**Calculated minimum direct gap, linear thermal expansion coefficient at 300 K and elastic constant C44 for crystals with the zinc-blende structure**

What follows is a table of minimum direct gap, linear thermal expansion coefficient at 300 K and elastic constant C44 for 9 crystals with the zinc-blende structure, computed with r2SCAN in VASP 6.6.1.

```
crystal,minimum direct gap (eV),linear thermal expansion at 300 K (×10⁻⁶/K),C44 (GPa)
BN,9.53,1.7,469.82
SiC,5.06,2.3,263.07
GeC,3.69,3.4,201.57
MgSe,3.34,5.8,26.38
MgTe,3.10,5.7,19.36
AlAs,2.64,4.3,58.54
GaP,2.34,4.9,74.97
CdTe,1.16,5.9,19.87
InP,1.04,4.7,46.79
```

For InP the minimum direct gap is 1.04 eV, the smallest in the set, whereas BN reaches 9.53 eV, the largest. There is a tendency for minimum direct gap and linear thermal expansion coefficient at 300 K to move in opposite directions: where the minimum direct gap is larger, the linear thermal expansion coefficient at 300 K is usually smaller. An exception shows up with MgSe, whose minimum direct gap of 3.34 eV is larger than that of InP (1.04 eV). Its linear thermal expansion coefficient at 300 K, 5.8 ×10⁻⁶/K, is nonetheless larger than the 4.7 ×10⁻⁶/K of InP.